In the following table you will find 11 films that contain copper together with their density of states near the Fermi level, work function and mean nearest-neighbour distance. All of these numbers were calculated with PBEsol in VASP.

| crystal | crystal structure | film | DOS within 0.2 eV of the Fermi level (states/eV per atom) | work function (eV) | mean nearest-neighbour distance (Å) |
|---|---|---|---|---|---|
| Mg2ZnCuO4(001) | – | 12 Å, Cu at the surface | 0.419 | 6.03 | 2.0541 |
| Cu3Se2(100) | P-42_1m | 9.4 Å | 0.669 | 5.51 | 2.3378 |
| NiCu(100) | C2/m | 6.2 Å | 1.075 | 4.63 | 2.3950 |
| NiCu3(11-20) | R-3m | 3.7 Å | 0.604 | 4.57 | 2.3981 |
| Al2CoCu(100) | Pmn2_1 | 8.2 Å | 0.384 | 4.66 | 2.4136 |
| NiCu5(100) | C2/m | 3.8 Å | 0.494 | 4.61 | 2.4247 |
| Ni3Cu2(0001) | – | 10 Å, Cu at the surface | 1.302 | 5.07 | 2.4471 |
| Al2Cu(111) | antifluorite | 13.2 Å | 0.406 | 4.24 | 2.4567 |
| CuAg(11-20) | P3m1 | 8.2 Å | 0.285 | 4.34 | 2.5121 |
| CuSn(001) | – | 7 Å, Sn at the surface | 0.285 | 3.79 | 2.5296 |
| Al4CuRh(001) | – | 13 Å, Rh at the surface | 0.394 | 4.48 | 2.5431 |

- Of all the crystals here, Mg2ZnCuO4(001) has the largest work function (6.03 eV), while CuSn(001) has the smallest (3.79 eV).
- Crystals with a larger mean nearest-neighbour distance mostly have a smaller work function.
- Compare Ni3Cu2(0001) with NiCu3(11-20). Although Ni3Cu2(0001) has the larger mean nearest-neighbour distance, 2.4471 Å against 2.3981 Å, its work function of 5.07 eV is larger than that of NiCu3(11-20), 4.57 eV.